**Transverse speed of sound, Poisson's ratio and elastic constant C13 computed for crystals of space group P6_3mc**

Table 1 gives calculated values of transverse speed of sound, Poisson's ratio and elastic constant C13 for 10 crystals of space group P6_3mc. The calculations used PBEsol and were run in VASP 6.6.1. Unlike the other columns, the mean atomic mass comes from the formula alone.

\begin{tabular}{lrrrr}
\hline
crystal & transverse speed of sound (km/s) & Poisson's ratio & mean atomic mass (u) & C13 (GPa) \\
\hline
Si2GeC3 & 6.4 & 0.175 & 27.5 & 55.48 \\
Si2SnC3 & 5.3 & 0.207 & 35.2 & 61.79 \\
SiGe & 3.8 & 0.215 & 50.4 & 31.23 \\
Si2PbC3 & 4.2 & 0.219 & 49.9 & 57.70 \\
AlGaCO & 4.3 & 0.286 & 31.2 & 78.19 \\
ZnSe & 2.3 & 0.308 & 72.2 & 38.42 \\
LiCdSb & 1.7 & 0.328 & 80.4 & 19.36 \\
LiRuN & 2.5 & 0.354 & 40.7 & 39.61 \\
MgHgTe2 & 1.4 & 0.356 & 120.0 & 26.27 \\
ZrSiC2 & 3.1 & 0.381 & 35.8 & 124.52 \\
\hline
\end{tabular}

Where the Poisson's ratio is higher, the transverse speed of sound is usually lower. A counterexample is found in ZrSiC2 and LiCdSb. With 0.381 against 0.328, ZrSiC2 has the higher Poisson's ratio. With 3.1 km/s against 1.7 km/s, its transverse speed of sound is still higher than that of LiCdSb. A mean Poisson's ratio of 0.239 is found for the 5 crystals that contain silicon. The other crystals give a mean of 0.326.